## Computed band gaps for crystals of space group Cmc2_1

The table below collects the band gaps for 7 crystals of space group Cmc2_1, computed with WC in FLEUR. For the structures, we used ones already relaxed with PBEsol, a separate method from the one used here. Unlike the other columns, the mean atomic mass follows from the formula alone.

```
crystal	band gap (eV)	mean atomic mass (u)
Mg3TeSe2	2.4	60
Ga3AsP2	1.0	58
BaCa2As2	0.6	73
In3AsP2	0.3	80
Cd3TeSe2	0.2	104
In3As2P	0.0	88
BaCa2Bi2	0.0	127
```

Most of the time, the crystal with the larger band gap is the one with the lower mean atomic mass. Take Mg3TeSe2 and Ga3AsP2, though. The band gap of Mg3TeSe2 is larger, 2.4 eV to 1.0 eV, but its mean atomic mass, at 60 u, is higher than the 58 u of Ga3AsP2.

Keep in mind that WC tends to give band gaps smaller than the measured values.